This table holds calculated elastic constant C11, mean nearest-neighbour distance and elastic constant C33 for 10 crystals of space group P-3m1 that contain sulfur. The method is PET-OMat-S, and the program is UPET.

```
crystal	C11 (GPa)	mean nearest-neighbour distance (Å)	C33 (GPa)
Nb2GaAsS4	129.9	2.516	161.5
MgPb2Se2S	78.6	2.896	83.4
Zr2InS3	108.0	2.734	38.1
MnZnS2	119.2	2.577	144.1
Ti2InS3	100.9	2.610	46.5
Cu4AgS4	135.4	2.283	108.4
Zr4BS2N	256.2	2.431	287.9
GaAuS2	72.4	2.587	125.0
MgSn2Se2S	85.2	2.859	82.8
Ca3SeS2	99.4	2.889	94.7
```

- The mean nearest-neighbour distance is largest for MgPb2Se2S, at 2.896 Å, and smallest for Cu4AgS4, at 2.283 Å.
- By and large, the crystals with the higher elastic constant C11 are those with the smaller mean nearest-neighbour distance.
- Ca3SeS2 and GaAuS2 break the pattern. The elastic constant C11 of Ca3SeS2 is higher (99.4 GPa against 72.4 GPa), but its mean nearest-neighbour distance is larger (2.889 Å against 2.587 Å).